# Calculated surface energy and mean nearest-neighbour distance of films that contain cobalt

Using SevenNet at the SevenNet-0 level, we obtain the surface energy and mean nearest-neighbour distance for 13 films that contain cobalt. The table below summarizes them.

| crystal | crystal structure | film | surface energy (J/m²) | mean nearest-neighbour distance (Å) |
|---|---|---|---|---|
| CoNiSi4(11-20) | R-3m | 5.7 Å | 0.99 | 2.28 |
| CoSi2(111) | fluorite | 9.2 Å | 0.90 | 2.29 |
| Ti2CoNi2Si4(11-20) | P3m1 | 3.8 Å | 1.46 | 2.30 |
| Co2Si(010) | Pnma | 5.6 Å | 2.03 | 2.32 |
| Co3Ru2Si5(110) | P4/mmm | 8.1 Å | 0.75 | 2.36 |
| CoSe(10-10) | NiAs type | 12.3 Å | 0.30 | 2.40 |
| Al4Co3Ru(110) | P4/mmm | 4.1 Å | 2.24 | 2.42 |
| CoCu(11-20) | R-3m | 5.0 Å | 2.03 | 2.42 |
| AlFeCo2(110) | Heusler | 8.0 Å | 2.26 | 2.43 |
| Al2CoNi2(010) | Imm2 | 7.0 Å | 1.98 | 2.43 |
| Fe3Co2Pt(110) | P4/mmm | 5.9 Å | 2.06 | 2.47 |
| Nb3Co8(100) | C2/m | 8.0 Å | 2.22 | 2.51 |
| CoMo(101) | P4/mmm | 17.0 Å | 2.34 | 2.57 |

On the whole, the surface energy grows with the mean nearest-neighbour distance, although the trend admits exceptions. CoSe(10-10) and CoNiSi4(11-20) depart from the trend. With a mean nearest-neighbour distance of 2.40 Å, CoSe(10-10) exceeds CoNiSi4(11-20) (2.28 Å), yet the surface energy of CoSe(10-10), 0.30 J/m², is lower than that of CoNiSi4(11-20), 0.99 J/m².